Crystals that contain oxygen and their mean nearest-neighbour distance and formation energy

The table lists the mean nearest-neighbour distance and formation energy of 7 crystals that contain oxygen, calculated with PBEsol+D3 in SIESTA 5.4.2.

```
crystal              mean nearest-neighbour distance (Å)  formation energy (eV/atom)
KLiBi2O6 (R32)                                    2.1616                      -1.122
MgSnO2 (P4mm)                                     2.0673                      -1.842
ZnCdO2 (P3m1)                                     2.0269                      -1.282
Zn2In2O5 (P6_3/mmc)                               2.0147                      -1.658
NaIO4 (I4_1/a)                                    1.9477                      -0.647
SiSn3O8 (C2/m)                                    1.9103                      -1.920
Ge2CO6 (C222)                                     1.5558                      -1.212
```

Among these crystals, NaIO4 has the highest formation energy (-0.647 eV/atom) and SiSn3O8 the lowest formation energy (-1.920 eV/atom). Formation energy and mean nearest-neighbour distance do not appear to be related in any clear way here.